Surface energy and density of states near the Fermi level for a set of films with (010) faces

For 9 films with (010) faces, the surface energy and density of states near the Fermi level were calculated with CP2K at the PBE level and are given in the table.

```
crystal         crystal structure    film  surface energy (J/m²)  DOS within 0.2 eV of the Fermi level (states/eV per atom)
NbVP2(010)                   Imm2   8.2 Å                   2.62                                                      0.808
TiPdSi2(010)               P2_1/m   3.5 Å                   1.35                                                      0.732
VW2Si4Ge2(010)               Fmmm  12.0 Å                   1.93                                                      0.628
Ti3WCN(010)                  Imm2   6.4 Å                   1.98                                                      0.608
ZrHfN2(010)                  C2/m   7.9 Å                   2.52                                                      0.572
PdWSi(010)                   Pnma   3.6 Å                   1.86                                                      0.527
TaNbGa6(010)                 C2/m   5.7 Å                   1.45                                                      0.482
TaWO4(010)                   Cmmm   7.1 Å                   1.18                                                      0.396
CuAg2Sn(010)               P2_1/m   9.3 Å                   0.63                                                      0.288
```

A higher surface energy usually goes together with a higher density of states near the Fermi level in this table. The trend is broken by ZrHfN2(010) and TiPdSi2(010). With 2.52 J/m², ZrHfN2(010) has a higher surface energy than TiPdSi2(010) with 1.35 J/m², but the density of states near the Fermi level of ZrHfN2(010) (0.572 states/eV per atom) is lower than that of TiPdSi2(010) (0.732 states/eV per atom).